**Formation energy and net spin moment per atom for crystals of space group R3m**

The table lists 9 crystals of space group R3m with their formation energy and net spin moment per atom. All values were calculated with PBEsol in the unnamed plane-wave code.

```
crystal      formation energy (eV/atom)  net moment per atom (μB)
Co3Ni3Ir                           0.07                      1.00
Th2GdFe9                          -0.04                      1.96
Nb2Co7Mo4                         -0.13                      0.07
MnZn4Sn                            0.17                      0.00
PrYO2F2                           -3.82                      0.33
Nb2AlCo7Mo3                       -0.15                      0.07
MnHgSeS                           -0.38                      0.00
MnCoSeS                           -0.27                      0.26
Hf2VMo2N5                         -1.07                      0.03
```

No clear link between the net spin moment per atom and the formation energy appears in these data. Calculations of this kind do not show whether all of these crystals can be made. Some of them exist only on paper.